# The band gaps of crystals that contain nitrogen

None of the values in this table are measured. The band gaps of these 12 crystals that contain nitrogen come from mBJ calculations carried out in VASP. Before these calculations, the structures had been relaxed with PBEsol, which is not the method used for the values here. Unlike the other columns, the mean atomic mass needs no calculation, since the formula alone fixes it.

| crystal | structure | mean atomic mass (u) | band gap (eV) |
|---|---|---|---|
| YSc2Ga3N6 | P3m1 | 39.3 | 1.72 |
| ScAlGaN3 | I4mm | 30.6 | 1.79 |
| Ga3InN4 | P-43m | 47.5 | 2.11 |
| Sc2AlInN4 | I-4m2 | 36.0 | 2.24 |
| Zn6WTeN8 | Pm | 51.0 | 2.32 |
| ScGaN2 | R-3m | 35.7 | 2.45 |
| ScAl2GaN4 | P2/m | 28.1 | 2.83 |
| ScGaN2 | P-4m2 | 35.7 | 3.22 |
| ScAlGa2N4 | P-42m | 33.4 | 3.76 |
| Na2NbNO6 | R32 | 24.9 | 4.18 |
| B8PN7 | P3m1 | 13.5 | 4.50 |
| AlB3N4 | P-43m | 14.4 | 5.03 |

Compare band gap and mean atomic mass and you find that the larger the band gap, the lower the mean atomic mass, in most but not all cases. The tendency does not hold everywhere. Take Zn6WTeN8 and ScAlGaN3: Zn6WTeN8 has the larger band gap, 2.32 eV against 1.79 eV, but its mean atomic mass of 51.0 u is higher than the 30.6 u of ScAlGaN3. Look also at ScAlGa2N4 and ScAl2GaN4. The band gap is larger for ScAlGa2N4, with 3.76 eV against 2.83 eV for ScAl2GaN4. The mean atomic mass of ScAlGa2N4, however, is higher: 33.4 u for ScAlGa2N4 against 28.1 u for ScAl2GaN4. If we sort the table by band gap, AlB3N4 comes out on top with 5.03 eV and YSc2Ga3N6 at the bottom with 1.72 eV.